We start with 7 crystals that contain zirconium. Their formation energy, minimum direct gap and effective hole mass were calculated with LDA in SIESTA 5.4.2, and the table shows the results. The mean atomic mass was not obtained from the calculations but simply worked out from each formula.

| crystal | structure | formation energy (eV/atom) | mean atomic mass (u) | minimum direct gap (eV) | hole mass (mₑ) |
|---|---|---|---|---|---|
| MgZr4ZnO10 | Amm2 | −3.54 | 38 | 4.3 | 3.2 |
| Zr3GeO8 | Amm2 | −3.42 | 40 | 2.5 | 1.5 |
| BaZr2PbO6 | Amm2 | −3.35 | 62 | 3.7 | 1.6 |
| ZrSnPb2O6 | P4/mmm | −2.23 | 72 | 2.3 | 1.6 |
| ZrBrN | Pmmn | −2.19 | 62 | 1.6 | 0.6 |
| Cs2ZrI5Br | I4mm | −1.99 | 119 | 1.4 | 0.6 |
| ZrSi3C4 | P3m1 | −0.09 | 28 | 0.5 | 0.2 |

The formation energy ranges from −3.54 eV/atom for MgZr4ZnO10 up to −0.09 eV/atom for ZrSi3C4. As a rule, though not without exceptions, the crystals whose minimum direct gap is larger have a lower formation energy. Look at BaZr2PbO6 and Zr3GeO8 to see that the rule is not strict: BaZr2PbO6 has a larger minimum direct gap (3.7 eV against 2.5 eV), but a higher formation energy (−3.35 eV/atom against −3.42 eV/atom).